**Calculated density of states near the Fermi level, change in volume per atom, substitution energy and distance to the site's neighbours of point defects in crystals that contain copper**

The table below lists the density of states near the Fermi level, change in volume per atom, substitution energy and distance to the site's neighbours of 7 point defects in crystals that contain copper, as calculated with PBEsol in the unnamed code.

| crystal | crystal structure | defect | DOS within 0.4 eV of the Fermi level (states/eV per atom) | change in volume (%) | substitution energy (eV) | mean distance to neighbours (Å) |
|---|---|---|---|---|---|---|
| Cu3SbSe4 | Pmn2_1 | P-doped, cell of 32 atoms | 0.41 | −1.155 | 0.5 | 2.2834 |
| Cu2GeS3 | Imm2 | Zn-doped, cell of 30 atoms | 0.14 | 1.327 | −0.3 | 2.3282 |
| NiCu2SnSe4 | I-4 | Ga-doped, cell of 32 atoms | 0.61 | −1.567 | −0.5 | 2.4437 |
| Al4CuW | Cmme | Ni-doped, cell of 36 atoms | 0.43 | 0.431 | −0.9 | 2.5430 |
| AlCuPt2 | P4/mmm | Zn-doped, cell of 32 atoms | 0.24 | −0.020 | 1.2 | 2.6957 |
| V3Cu2 | I4/mmm | Zn-doped, cell of 25 atoms | 0.75 | 0.647 | −0.1 | 2.7054 |
| Ti2Cu | I4/mmm | Ag-doped, cell of 27 atoms | 0.77 | 1.446 | 0.4 | 2.7800 |

In most cases, the crystals whose density of states near the Fermi level is higher are also those whose distance to the site's neighbours is larger. The tendency does not hold in every case. Compare Ga-doped NiCu2SnSe4 and Zn-doped AlCuPt2: the former has the higher density of states near the Fermi level (0.61 states/eV per atom against 0.24 states/eV per atom), but its distance to the site's neighbours is smaller (2.4437 Å against 2.6957 Å). Of the crystals in the table, Ag-doped Ti2Cu has the largest distance to the site's neighbours, at 2.7800 Å, and P-doped Cu3SbSe4 the smallest, at 2.2834 Å.